Results for crystals that contain zirconium: density of states near the Fermi level, density and mean nearest-neighbour distance

The values in the table come from r2SCAN calculations in VASP and give the density of states near the Fermi level, density and mean nearest-neighbour distance of 9 crystals that contain zirconium.

```
crystal     structure  DOS within 0.2 eV of the Fermi level (states/eV per atom)  density (g/cm³)  mean nearest-neighbour distance (Å)
ZrTi2N3        I4/mmm                                                      0.380             6.02                                 2.10
ZrTi2MoC4        P2/m                                                      0.368             6.32                                 2.19
Zr5Te4           I4/m                                                      0.572             7.01                                 2.95
Zr2Nb2MoC5       R-3m                                                      0.317             7.42                                 2.26
ZrRuAs          P-62m                                                      0.616             9.00                                 2.61
ZrHf2Ti2N5        R3m                                                      0.343             9.40                                 2.20
Zr2Hf2TiN5       Immm                                                      0.329             9.57                                 2.23
Zr2Hf3C5         C2/m                                                      0.124            10.18                                 2.32
ZrRu2Sn       Heusler                                                      0.086            10.25                                 2.79
```

The density of states near the Fermi level is highest for ZrRuAs, at 0.616 states/eV per atom, and lowest for ZrRu2Sn, at 0.086 states/eV per atom. In most cases, a crystal with a higher density of states near the Fermi level has a lower density. Compared with ZrTi2MoC4, ZrRuAs has a higher density of states near the Fermi level, 0.616 states/eV per atom against 0.368 states/eV per atom, but a density that is higher, 9.00 g/cm³ against 6.32 g/cm³. The same happens for ZrHf2Ti2N5 and Zr2Nb2MoC5. Here ZrHf2Ti2N5 has the higher density of states near the Fermi level of the two, 0.343 states/eV per atom against 0.317 states/eV per atom for Zr2Nb2MoC5, and yet its density is higher, at 9.40 g/cm³ compared with 7.42 g/cm³.

The calculations do not establish that all of these crystals can be made. Several of them exist only in theory.